For 13 films that contain sulfur, the mean nearest-neighbour distance and ionisation energy were calculated with PBEsol using VASP 6.6.1, and the table gives the results.

```
crystal	crystal structure	film	mean nearest-neighbour distance (Å)	ionisation energy (eV)
ZrSnS4(110)	–	8 Å, S at the surface	2.442	6.19
CdZnS2(11-20)	P3m1	5.9 Å	2.325	6.11
Cd5Te2SeS2(11-20)	R3m	6.5 Å	2.563	5.53
MgBeHgS3(11-20)	P3m1	3.9 Å	2.201	5.95
KCu3S2(100)	C2/m	13.2 Å	2.343	3.41
Be3HgSe2S2(11-20)	R3m	3.6 Å	2.118	6.23
MgHg4S5(100)	I-4m2	8.3 Å	2.459	5.68
AlGaS3(100)	C2/m	7.6 Å	2.278	6.20
CrAgS2(11-20)	R3m	6.9 Å	2.309	4.81
MgPbSeS(11-20)	P-6m2	9.9 Å	2.667	5.07
Na2SO4(001)	Fddd	15.4 Å	1.729	7.01
Ba2ZrS4(100)	I4/mmm	9.9 Å	2.649	4.60
Zn3Cd2Te2S3(11-20)	R3m	4.1 Å	2.353	5.80
```

At 7.01 eV, the ionisation energy of Na2SO4(001) is the highest in the set, and at 3.41 eV, that of KCu3S2(100) is the lowest. In most pairs, the crystal with the larger mean nearest-neighbour distance has the lower ionisation energy.

ZrSnS4(110) and CrAgS2(11-20) run against this tendency: ZrSnS4(110) has the larger mean nearest-neighbour distance (2.442 Å against 2.309 Å), yet its ionisation energy is higher, 6.19 eV against 4.81 eV. Another case runs against the trend. Cd5Te2SeS2(11-20) has a larger mean nearest-neighbour distance than KCu3S2(100), 2.563 Å against 2.343 Å, but its ionisation energy of 5.53 eV is higher than the 3.41 eV of KCu3S2(100). For CdZnS2(11-20), the mean nearest-neighbour distance is 2.325 Å and the ionisation energy 6.11 eV. For KCu3S2(100), these are 2.343 Å and 3.41 eV, close in the first but not in the second.